### Summary of density and band gap across crystals that contain oxygen

This table holds density and band gap of 19 crystals that contain oxygen, each computed with PW91 using GPAW 26.7.0.

```
crystal                    density (g/cm³)  band gap (eV)
ScAl2InO6 (R3)                       5.002           3.46
AlTlO2 (Fd-3m)                       6.590           2.16
ZnGa2O4 (spinel)                     5.882           2.29
ZnO (rock salt)                      6.712           0.82
MgZnO2 (Pmc2_1)                      4.146           2.08
Sr2MoPbO6 (Fm-3m)                    5.963           0.50
Mg3ZnO4 (P-6m2)                      3.675           2.38
WO3 (P4/nmm)                         6.755           0.58
HgO (wurtzite)                       9.739           0.00
CaO (rock salt)                      3.305           3.70
SnSiO4 (I-4)                         3.161           3.26
TiSiO4 (I-4)                         1.841           4.02
La2ScAlO6 (P4/mmm)                   6.063           3.04
CaMoO3 (cubic perovskite)            4.970           0.00
TiO2 (P3_121)                        2.199           3.36
LaYGa2O6 (R32)                       6.476           3.38
KScO2 (R-3m)                         3.470           3.68
GeO2 (P3_221)                        4.023           3.11
CdAl2O4 (spinel)                     5.050           2.71
```

Crystals with a higher density mostly have a smaller band gap. Not every pair follows this. For LaYGa2O6 the density is 6.476 g/cm³, for MgZnO2 it is 4.146 g/cm³, yet the band gap of LaYGa2O6, at 3.38 eV, is larger than the 2.08 eV of MgZnO2. As is usual for PW91, the calculated band gaps tend to fall short of measured ones.